For 9 point defects in crystals that contain carbon, the table gives density of states near the Fermi level, distance to the site's neighbours and change in volume per atom. The values come from PBEsol calculations run in GPAW 26.7.0.

```
crystal     crystal structure                      defect  DOS within 0.4 eV of the Fermi level (states/eV per atom)  mean distance to neighbours (Å)  change in volume (%)
MoSiC2                  P-4m2  In-doped, cell of 32 atoms                                                      0.576                             2.21                 1.231
TiTaC                    Imma                      25% Sc                                                      0.574                             2.23                 2.678
Sr2Sc2As2C              P-6m2  Ba-doped, cell of 28 atoms                                                      0.397                             3.05                 0.903
TaNbC                    P3m1                    16.7% Pb                                                      0.369                             2.60                 2.704
TaNbC2                 P4/mmm                      25% Ti                                                      0.337                             2.20                −1.079
WMo2C3                  P-6m2                    12.5% Nb                                                      0.250                             2.22                 0.806
Si3GeC2                 I-4m2                       10% N                                                      0.238                             1.89                −1.527
Ge7C                    P-3m1                     16.7% B                                                      0.116                             2.25                 0.081
Si14GeC                  P3m1  Sn-doped, cell of 64 atoms                                                      0.079                             2.49                 0.751
```

On the whole, density of states near the Fermi level follows change in volume per atom: where the change in volume per atom is larger, the density of states near the Fermi level tends to be higher. TaNbC with 16.7% Pb and In-doped MoSiC2 go against this: TaNbC with 16.7% Pb has the larger change in volume per atom of the two (2.704 % against 1.231 %), yet its density of states near the Fermi level is lower, 0.369 states/eV per atom against 0.576 states/eV per atom. A mean density of states near the Fermi level of 0.144 states/eV per atom holds for the 3 crystals that contain germanium, against 0.417 states/eV per atom for the rest. The change in volume per atom barely separates TiTaC with 25% Sc (2.678 %) from TaNbC with 16.7% Pb (2.704 %), whereas the density of states near the Fermi level does: 0.574 states/eV per atom against 0.369 states/eV per atom.